Calculated band gap and minimum optical phonon frequency of crystals that contain sulfur

The table covers 8 crystals that contain sulfur. Its columns give the band gap and minimum optical phonon frequency, as calculated with optPBE-vdW in VASP.

| crystal | band gap (eV) | min. optical phonon at Γ (cm⁻¹) |
|---|---|---|
| Zn3Be2Se4S (I-4m2) | 1.82 | 50.1 |
| Au2C2SN2O (Pm) | 1.78 | 44.5 |
| AlS (P6_3/mmc) | 1.72 | 18.5 |
| SnS2 (Fd-3m) | 1.07 | 60.4 |
| PbS2 (Fd-3m) | 0.21 | 26.7 |
| AlWS4 (Cmmm) | 0.00 | -143.8 |
| Cu2HgGeS4 (I-42m) | 0.00 | 39.0 |
| TaS2 (R3m) | 0.00 | 218.2 |

These crystals show no clear trend in the minimum optical phonon frequency with the band gap. An imaginary phonon frequency appears in the table as a negative value. Where one occurs, the structure is not stable in its present form.